Mean nearest-neighbour distance and density of states near the Fermi level of films that contain phosphorus

For 16 films that contain phosphorus, the mean nearest-neighbour distance and density of states near the Fermi level were calculated with PBEsol, using Quantum ESPRESSO 7.5, and the results are collected in the following table.

| crystal | crystal structure | film | mean nearest-neighbour distance (Å) | DOS within 0.2 eV of the Fermi level (states/eV per atom) |
|---|---|---|---|---|
| Co2W2BP(010) | Pmn2_1 | 5.8 Å | 2.196 | 1.046 |
| MoP(11-20) | P6_3/mmc | 6.4 Å | 2.361 | 0.872 |
| Co2PBr(11-20) | P-6m2 | 9.6 Å | 2.211 | 0.793 |
| BaMn2P2(101) | – | 7 Å, P at the surface | 2.417 | 0.788 |
| BaRu2P2(101) | I4/mmm | 7.6 Å | 2.494 | 0.771 |
| ZrMoP2(11-20) | P-6m2 | 6.6 Å | 2.429 | 0.722 |
| TiP(11-20) | P6_3/mmc | 5.2 Å | 2.349 | 0.592 |
| Ta2AsP(100) | Imm2 | 8.4 Å | 2.483 | 0.554 |
| ZrNbP(001) | Pnma | 12.4 Å | 2.568 | 0.540 |
| WP2(110) | C2/m | 5.8 Å | 2.365 | 0.529 |
| Nb2GeAsP2(100) | – | 8 Å, Ge at the surface | 2.405 | 0.504 |
| Nb2SiAsP2(100) | – | 8 Å, Si at the surface | 2.394 | 0.452 |
| CoP(001) | – | 11 Å, P at the surface | 2.175 | 0.394 |
| TaP(11-20) | WC type | 16.4 Å | 2.494 | 0.365 |
| B3SbP2(110) | – | 10 Å, Sb at the surface | 1.955 | 0.191 |
| YP(001) | rock salt | 5.6 Å | 2.755 | 0.043 |

In this table, the density of states near the Fermi level and the mean nearest-neighbour distance show no clear relation. The density of states near the Fermi level ranges from 0.043 states/eV per atom for YP(001) to 1.046 states/eV per atom for Co2W2BP(010).